PBE+U calculations in VASP give the volume per atom, formation energy and band gap on the k-point mesh shown below for 12 crystals of four elements. A gap below 0.1 eV counts as zero. Mean atomic masses come directly from the formulas, not from the calculations.

```
crystal       structure  volume per atom (Å³)  formation energy (eV/atom)  gap on the k-point mesh (eV)  mean atomic mass (u)
GdTbNi2B8        I4/mmm                 10.17                       -0.57                           0.0                  43.3
GdAl2Rh4Ge4       I-42m                 17.85                       -0.69                           0.0                  83.0
Gd2Al2Re3B4        C2/c                 14.33                       -0.07                           0.0                  88.2
La5FeOs3O16         P-1                 13.18                       -2.76                           0.0                  63.1
RbVPtF6            Imma                 17.08                       -2.46                           0.6                  49.5
Li2MnAg3F8           P1                 13.92                       -2.20                           0.9                  38.9
K3ScCo2O6          Pnnm                 17.36                       -2.02                           1.6                  31.3
Li3NbNi4O8         C2/m                  9.49                       -1.93                           2.1                  29.8
Na3Ni2SbO6         C2/m                 11.23                       -1.80                           2.4                  33.7
K2FeSi2O6        C222_1                 15.59                       -2.68                           2.7                  26.0
Rb2HfCo3F12        R-3m                 17.38                       -3.03                           3.2                  41.9
Sr2Mn2Ni5F18        P-1                 12.91                       -2.88                           4.0                  34.1
```

Broadly, a crystal with a larger band gap on the k-point mesh has a lower mean atomic mass. One case against the tendency is Rb2HfCo3F12 versus K3ScCo2O6: band gap on the k-point mesh 3.2 eV against 1.6 eV, but mean atomic mass 41.9 u against 31.3 u, so the mean atomic mass of Rb2HfCo3F12 is higher. For the 3 entries that contain gadolinium, the mean band gap on the k-point mesh comes to 0.0 eV, compared with 1.9 eV for the rest.